**Computed formation energy, mean nearest-neighbour distance and density for selected crystals of space group Fm-3m**

Using UPET with PET-OMat-S, the formation energy, mean nearest-neighbour distance and density were calculated for each of 13 crystals of space group Fm-3m, and the table records the results.

| crystal | formation energy (eV/atom) | mean nearest-neighbour distance (Å) | density (g/cm³) |
|---|---|---|---|
| Cs2AgSbCl6 | -1.47 | 2.913 | 3.7 |
| InAg6Sn | -0.02 | 3.006 | 9.5 |
| Au3W | 0.50 | 2.820 | 18.6 |
| CsTlCl3 | -1.50 | 2.952 | 4.1 |
| InCu6Sn | 0.04 | 2.731 | 8.9 |
| CrAu7 | 0.02 | 2.920 | 16.9 |
| NiMo3 | 0.22 | 2.671 | 9.8 |
| Cu7Au | 0.00 | 2.617 | 10.5 |
| Na3YCl6 | -2.04 | 2.850 | 2.1 |
| CdPt7 | -0.11 | 2.826 | 19.2 |
| InAu6Sn | -0.06 | 3.014 | 15.2 |
| Rb2MgZnH6 | -0.13 | 2.145 | 3.3 |
| Cs2KScCl6 | -2.27 | 2.841 | 2.8 |

- Of all entries, Au3W had the highest formation energy (0.50 eV/atom) and Cs2KScCl6 the lowest formation energy (-2.27 eV/atom).
- Crystals with a higher density mostly had a higher formation energy as well, though the tendency was not strict.
- One exception was CdPt7. Its density of 19.2 g/cm³ was higher than the 8.9 g/cm³ of InCu6Sn, but its formation energy of -0.11 eV/atom was lower than the 0.04 eV/atom of InCu6Sn.
- Averaged over the 4 crystals that contain chlorine, the formation energy was -1.82 eV/atom. The remaining crystals averaged 0.05 eV/atom.